The table below lists the density of states near the Fermi level and change in volume per atom of 9 point defects in crystals that contain titanium, calculated with r2SCAN+D3(BJ)-ATM in the unnamed plane-wave code.

```
crystal,crystal structure,defect,DOS within 0.4 eV of the Fermi level (states/eV per atom),change in volume (%)
TiSe2,CdI2 type,"Bi-doped, cell of 27 atoms",0.37,1.1
ZrHfTiN3,P3m1,25% Sc,0.33,-0.6
Ti3IrSi4,Pm,25% Bi,0.56,15.3
TiNbW2Se4S4,P-6m2,6.25% Sb,0.45,0.5
TiTaCN,R3m,"Nb-doped, cell of 28 atoms",0.31,0.1
Hf4Ti3N7,R-3m,14.3% O,0.38,0.3
TiAl3,Cu3Au type,"Zr-doped, cell of 32 atoms",0.50,1.3
ScTi3N4,R-3m,16.7% Nb,0.35,1.6
TiN,rock salt,"Ba-doped, cell of 54 atoms",0.40,4.1
```

Crystals with a larger change in volume per atom tend to have a higher density of states near the Fermi level as well, although the trend is not perfect. ScTi3N4 with 16.7% Nb and TiNbW2Se4S4 with 6.25% Sb go against this tendency. The change in volume per atom is larger for ScTi3N4 with 16.7% Nb (1.6 %) than for TiNbW2Se4S4 with 6.25% Sb (0.5 %), whereas the density of states near the Fermi level of ScTi3N4 with 16.7% Nb, 0.35 states/eV per atom, is lower than that of TiNbW2Se4S4 with 6.25% Sb, 0.45 states/eV per atom. Ba-doped TiN likewise does not follow the trend when set against Zr-doped TiAl3. Its change in volume per atom is larger (4.1 % versus 1.3 %), whereas its density of states near the Fermi level is lower (0.40 states/eV per atom versus 0.50 states/eV per atom). At the top of the range for change in volume per atom is Ti3IrSi4 with 25% Bi, with 15.3 %. At the bottom is ZrHfTiN3 with 25% Sc, with -0.6 %.